Calculations with LDA (VWN) in FLEUR supply the minimum direct gaps of the 9 crystals that contain aluminium gathered in the following table. The crystal structures had been relaxed with PBE+D3(BJ) before these calculations. The mean atomic mass is given by the chemical formula alone and was not calculated.

```
crystal	structure	minimum direct gap (eV)	mean atomic mass (u)
Al2SeS	P-6m2	2.195	41.25
Al2SeS	P-3m1	2.258	41.25
AlBN2	P-3m1	2.090	16.45
AlBAsN	P-6m2	0.846	31.68
AlPS4	P-42c	2.641	31.03
LiAlCl4	P-4m2	1.663	29.29
Al4Se3S3	P2/m	0.519	44.10
Al2SeS	R3m	2.241	41.25
AlCl3	C2/m	4.964	33.33
```

With 4.964 eV, AlCl3 has the largest minimum direct gap in the table, and Al4Se3S3 has the smallest, at 0.519 eV. In this table the minimum direct gap and the mean atomic mass show no clear relation.